For 13 crystals of space group R3m that contain sulfur, the band gaps were calculated with PBE, using Quantum ESPRESSO, and are listed below. Unlike the other columns, the mean atomic mass comes directly from the formula.

| crystal | band gap (eV) | mean atomic mass (u) |
|---|---|---|
| CuSbS2 | 0.000 | 62.4 |
| ZnPbS2 | 0.758 | 84.2 |
| CdHgTeS | 0.000 | 118.2 |
| MgZn3CdS5 | 1.588 | 49.3 |
| SrMgSO | 2.302 | 40.0 |
| MgZnS2 | 2.366 | 38.5 |
| Mg4TeSeS2 | 1.339 | 46.0 |
| Hg5Se2S3 | 0.000 | 125.7 |
| Cu4TeSeS2 | 0.000 | 65.6 |
| MgZn4SeS4 | 1.705 | 49.3 |
| Mg3Hg4Se5S2 | 0.000 | 95.3 |
| Cd5Hg3Se4S4 | 0.000 | 100.5 |
| Zn5Se4S | 1.185 | 67.5 |

As a tendency, the crystals with the larger band gaps have the lower mean atomic masses. Compared with CuSbS2, ZnPbS2 has a larger band gap (0.758 eV against 0.000 eV) but a mean atomic mass that is higher (84.2 u against 62.4 u). This pair runs against the tendency. For the 6 crystals that contain magnesium, the mean band gap is 1.550 eV. The remaining entries average 0.278 eV.